### Computed lattice parameter c, basal-plane product of resistivity and mean free path and basal-plane Drude plasma energy for a set of crystals with the hcp structure

The table lists the lattice parameter c, basal-plane product of resistivity and mean free path and basal-plane Drude plasma energy of 12 crystals with the hcp structure, calculated with PBE in SIESTA 5.4.2.

```json
[
  {"crystal": "Ca", "c (Å)": 6.36, "basal-plane product of resistivity and mean free path (×10⁻¹⁶ Ω m²)": 25.6, "basal-plane Drude plasma energy (eV)": 3.27},
  {"crystal": "Na", "c (Å)": 6.16, "basal-plane product of resistivity and mean free path (×10⁻¹⁶ Ω m²)": 14.0, "basal-plane Drude plasma energy (eV)": 6.14},
  {"crystal": "Y", "c (Å)": 5.67, "basal-plane product of resistivity and mean free path (×10⁻¹⁶ Ω m²)": 14.9, "basal-plane Drude plasma energy (eV)": 3.34},
  {"crystal": "Lu", "c (Å)": 5.46, "basal-plane product of resistivity and mean free path (×10⁻¹⁶ Ω m²)": 14.3, "basal-plane Drude plasma energy (eV)": 3.49},
  {"crystal": "Zr", "c (Å)": 5.19, "basal-plane product of resistivity and mean free path (×10⁻¹⁶ Ω m²)": 15.9, "basal-plane Drude plasma energy (eV)": 3.85},
  {"crystal": "Sc", "c (Å)": 5.16, "basal-plane product of resistivity and mean free path (×10⁻¹⁶ Ω m²)": 14.1, "basal-plane Drude plasma energy (eV)": 3.09},
  {"crystal": "Hf", "c (Å)": 5.07, "basal-plane product of resistivity and mean free path (×10⁻¹⁶ Ω m²)": 15.0, "basal-plane Drude plasma energy (eV)": 4.11},
  {"crystal": "Ag", "c (Å)": 4.83, "basal-plane product of resistivity and mean free path (×10⁻¹⁶ Ω m²)": 8.5, "basal-plane Drude plasma energy (eV)": 9.03},
  {"crystal": "Ti", "c (Å)": 4.65, "basal-plane product of resistivity and mean free path (×10⁻¹⁶ Ω m²)": 12.7, "basal-plane Drude plasma energy (eV)": 3.79},
  {"crystal": "Tc", "c (Å)": 4.41, "basal-plane product of resistivity and mean free path (×10⁻¹⁶ Ω m²)": 5.7, "basal-plane Drude plasma energy (eV)": 7.50},
  {"crystal": "Os", "c (Å)": 4.36, "basal-plane product of resistivity and mean free path (×10⁻¹⁶ Ω m²)": 6.5, "basal-plane Drude plasma energy (eV)": 7.87},
  {"crystal": "Ru", "c (Å)": 4.30, "basal-plane product of resistivity and mean free path (×10⁻¹⁶ Ω m²)": 5.2, "basal-plane Drude plasma energy (eV)": 8.26}
]
```

On the whole, the basal-plane product of resistivity and mean free path and the lattice parameter c rose together: crystals whose basal-plane product of resistivity and mean free path was larger mostly also had a larger lattice parameter c. The trend was broken by Hf and Na: although the basal-plane product of resistivity and mean free path was larger for Hf (15.0 ×10⁻¹⁶ Ω m²) than for Na (14.0 ×10⁻¹⁶ Ω m²), the lattice parameter c of Hf was smaller, at 5.07 Å against 6.16 Å. Another exception concerned Zr and Y. The basal-plane product of resistivity and mean free path of Zr, 15.9 ×10⁻¹⁶ Ω m², was larger than the 14.9 ×10⁻¹⁶ Ω m² of Y, whereas its lattice parameter c, 5.19 Å, was smaller than the 5.67 Å found for Y. Among these crystals, the lattice parameter c reached its maximum of 6.36 Å for Ca and its minimum of 4.30 Å for Ru.